### Calculated mean nearest-neighbour distance and density of crystals of space group Pm that contain germanium

Calculated mean nearest-neighbour distance and density (method PBEsol, code unnamed) are tabulated for 12 crystals of space group Pm that contain germanium. Mean atomic masses are taken from the chemical formula, not calculated.

| crystal | mean atomic mass (u) | mean nearest-neighbour distance (Å) | density (g/cm³) |
|---|---|---|---|
| SiGe5P8 | 45.6 | 2.3064 | 3.4 |
| Si3GeSn2P8 | 45.9 | 2.3020 | 3.5 |
| Ni3RuSi3Ge | 54.3 | 2.3186 | 7.2 |
| Ni6Ru2Si3Ge | 59.3 | 2.3334 | 8.6 |
| Ni3PtSi3Ge | 66.0 | 2.3192 | 8.5 |
| HfTi2Co3SiGe2 | 69.4 | 2.4164 | 8.5 |
| Co2NiPdGe4 | 71.7 | 2.3417 | 8.8 |
| Pd2SiGe | 78.4 | 2.4628 | 8.6 |
| Pd4SiGe3 | 84.0 | 2.4692 | 9.0 |
| Ni2Pd2Ir4Si5Ge3 | 91.1 | 2.3981 | 10.7 |
| PdIr3Si3Ge | 105.0 | 2.4137 | 12.0 |
| Pd3Pt3Si2Ge | 114.8 | 2.4708 | 13.2 |

Pd3Pt3Si2Ge has the largest mean nearest-neighbour distance in the table (2.4708 Å), and Si3GeSn2P8 has the smallest mean nearest-neighbour distance (2.3020 Å). A higher mean atomic mass mostly goes with a larger mean nearest-neighbour distance. Ni2Pd2Ir4Si5Ge3 and HfTi2Co3SiGe2 do not follow this: Ni2Pd2Ir4Si5Ge3 has the higher mean atomic mass (91.1 u against 69.4 u), but its mean nearest-neighbour distance is smaller (2.3981 Å against 2.4164 Å).